**Computed minimum direct gaps for crystals that contain selenium**

For this sheet I ran PBE calculations in CP2K on 10 crystals that contain selenium. The table gives the resulting minimum direct gaps. Before these calculations, I relaxed the crystal structures with PBEsol. The column of mean atomic mass needs no calculation, since the formula determines it.

| crystal | structure | minimum direct gap (eV) | mean atomic mass (u) |
|---|---|---|---|
| ZrHfSe4 | P-4m2 | 0.3 | 97.6 |
| Ge4SnTe4Se | R3m | 0.5 | 99.9 |
| AlGaIn2Se6 | Cm | 1.2 | 80.0 |
| Pb4TeSe3 | C2/m | 0.2 | 149.2 |
| GeSe2 | I-42d | 1.7 | 76.9 |
| SrSeO3 | P2_1/m | 3.7 | 42.9 |
| Zn5SeS4 | R3m | 1.6 | 53.4 |
| OsSbSe | P2_1/c | 1.3 | 130.3 |
| Cd5HgSe6 | Cm | 0.4 | 103.0 |
| Cd2TeSe | P3m1 | 0.3 | 107.8 |

In most cases, the crystal with the larger minimum direct gap has the lower mean atomic mass. One counterexample is OsSbSe compared with ZrHfSe4. Its minimum direct gap is larger (1.3 eV versus 0.3 eV), while its mean atomic mass is higher (130.3 u versus 97.6 u). In this table SrSeO3 has the largest minimum direct gap, 3.7 eV, and Pb4TeSe3 the smallest, 0.2 eV.